Crystals of two elements compared by density and mean nearest-neighbour distance

For 13 crystals of two elements we have calculated the density and mean nearest-neighbour distance with MACE-MPA-0+D3(BJ), using MACE 0.3.16, and the results are collected in the following table. Unlike the other columns, the mean atomic mass is not calculated but simply read off from the formula.

```
crystal    structure  density (g/cm³)  mean nearest-neighbour distance (Å)  mean atomic mass (u)
SiC            P-6m2              3.1                                1.756                  20.0
GeO2          P3_121              4.2                                1.759                  34.9
TiO2          P3_121              2.4                                1.825                  26.6
HfC      zinc blende             10.1                                2.167                  95.3
ZnSe             R3m              5.2                                2.458                  72.2
AlSb        wurtzite              4.3                                2.657                  74.4
NiI2            R-3m              6.1                                2.700                 104.2
Sb2S3           R-3m              4.8                                2.708                  67.9
AgI         wurtzite              5.7                                2.812                 117.4
Pd3Sn     Cu3Au type             11.3                                2.831                 109.5
CaTe       rock salt              4.5                                3.145                  83.8
CsCl       rock salt              3.3                                3.475                  84.2
BaI2           P-62m              5.3                                3.529                 130.4
```

The density ranges from 2.4 g/cm³ for TiO2 up to 11.3 g/cm³ for Pd3Sn. We can see a general tendency here: where the mean atomic mass is higher, the density is mostly higher as well.

CsCl is one case that doesn't fit. Its mean atomic mass of 84.2 u is higher than the 67.9 u of Sb2S3. Its density of 3.3 g/cm³ is lower than the 4.8 g/cm³ of Sb2S3. One might expect CsCl, with its heavier atoms, to be denser than Sb2S3. It is less dense because its volume per atom is 41.96 Å³, compared with 23.57 Å³ for Sb2S3, and density is the mean atomic mass divided by this volume.